## Crystals of space group P2/c that contain oxygen and their volume per atom and band gap

Listed here are 18 crystals of space group P2/c that contain oxygen with their volume per atom and band gap, calculated with r2SCAN in VASP. Mean atomic masses are taken from the formulas, not from the calculations.

\begin{tabular}{lrrr}
\hline
crystal & mean atomic mass (u) & volume per atom (Å³) & band gap (eV) \\
\hline
TaGaO4 & 52.44 & 10.66 & 4.03 \\
LaScAg2O4 & 57.95 & 16.45 & 2.76 \\
HfTiO & 80.79 & 13.74 & 0.00 \\
TaNbBi2O8 & 68.32 & 15.73 & 3.27 \\
InAgW2O8 & 59.86 & 12.64 & 2.26 \\
AlAgW2O8 & 52.54 & 11.52 & 2.42 \\
LuTaO4 & 69.99 & 11.96 & 4.55 \\
SiGeO4 & 27.45 & 8.39 & 4.20 \\
GaInAg2O4 & 58.03 & 13.35 & 0.82 \\
AlAgMo2O8 & 37.90 & 11.36 & 1.95 \\
FeWO4 & 50.61 & 10.99 & 0.00 \\
WGeO4 & 53.41 & 13.97 & 2.22 \\
Co2CuPtO4 & 55.06 & 10.06 & 0.00 \\
VInO4 & 38.29 & 11.03 & 1.99 \\
Hf2N2O & 80.20 & 12.37 & 2.47 \\
TaAlO4 & 45.32 & 10.06 & 4.16 \\
TaInO4 & 59.96 & 12.16 & 4.21 \\
ZnTeO4 & 42.83 & 11.16 & 1.45 \\
\hline
\end{tabular}

Going down the group, the band gap changes without a consistent direction: TaAlO4 4.16 eV, TaGaO4 4.03 eV, TaInO4 4.21 eV. No clear relation between the band gap and the mean atomic mass is apparent in these data. SiGeO4 and TaInO4 have nearly the same band gap, 4.20 eV and 4.21 eV. Their mean atomic masses differ clearly, 27.45 u against 59.96 u.